**Films with (11-20) faces: electron affinity, ionisation energy and band gap**

For 20 films with (11-20) faces, the electron affinity, ionisation energy and band gap were calculated with PBE, using GPAW 26.7.0, and are listed in the table. The crystal structures had been relaxed with r2SCAN before these calculations.

| crystal | crystal structure | film | electron affinity (eV) | ionisation energy (eV) | band gap (eV) |
|---|---|---|---|---|---|
| Ba2PCl(11-20) | R-3m | 6.9 Å | 2.317 | 2.866 | 0.55 |
| HfSiC2(11-20) | R3m | 9.8 Å | 2.915 | 3.715 | 0.80 |
| SiGe3(11-20) | R3m | 9.9 Å, H-capped | 3.248 | 4.300 | 1.05 |
| KSn2AsBr2(11-20) | P-6m2 | 4.2 Å | 3.227 | 4.427 | 1.20 |
| NaYS2(11-20) | R-3m | 5.9 Å | 2.857 | 4.523 | 1.67 |
| Si3Ge(11-20) | R3m | 11.6 Å, H-capped | 3.617 | 4.552 | 0.94 |
| Pb2SeS(11-20) | R-3m | 4.3 Å | 2.953 | 4.566 | 1.61 |
| GeSnSeS(11-20) | R3m | 8.0 Å | 3.667 | 4.593 | 0.93 |
| SiGe(11-20) | P-6m2 | 7.8 Å, H-capped | 3.250 | 4.754 | 1.50 |
| PbS(11-20) | P6_3mc | 4.1 Å | 3.071 | 4.839 | 1.77 |
| Mg2PCl(11-20) | P-6m2 | 9.0 Å | 3.202 | 4.998 | 1.80 |
| Al2InAs3(11-20) | P3m1 | 8.2 Å | 3.995 | 5.221 | 1.23 |
| AlGaBAs3(11-20) | P3m1 | 3.8 Å | 3.644 | 5.311 | 1.67 |
| InP(11-20) | wurtzite | 4.2 Å | 3.397 | 5.460 | 2.06 |
| MgHgTeSe(11-20) | R3m | 4.4 Å | 3.350 | 5.571 | 2.22 |
| ZnCdSe2(11-20) | P3m1 | 6.2 Å | 3.856 | 5.831 | 1.98 |
| MgTe(11-20) | wurtzite | 9.2 Å | 3.240 | 5.949 | 2.71 |
| MgCdSeS(11-20) | P3m1 | 6.3 Å | 3.756 | 6.189 | 2.43 |
| PbSbAsO6(11-20) | P312 | 7.8 Å | 4.282 | 6.838 | 2.56 |
| CsSbF6(11-20) | R-3 | 7.6 Å | 3.827 | 9.464 | 5.64 |

Among these crystals, CsSbF6(11-20) has the largest band gap (5.64 eV) and Ba2PCl(11-20) the smallest (0.55 eV). In most cases, a crystal whose band gap is larger also has a higher ionisation energy. The trend does not hold for NaYS2(11-20) and Al2InAs3(11-20). Although NaYS2(11-20) has a larger band gap (1.67 eV versus 1.23 eV), its ionisation energy is lower, at 4.523 eV compared with 5.221 eV. The same kind of exception appears for KSn2AsBr2(11-20) and GeSnSeS(11-20). Of the two, KSn2AsBr2(11-20) has the larger band gap, 1.20 eV against 0.93 eV, but its ionisation energy is lower: 4.427 eV against 4.593 eV for GeSnSeS(11-20).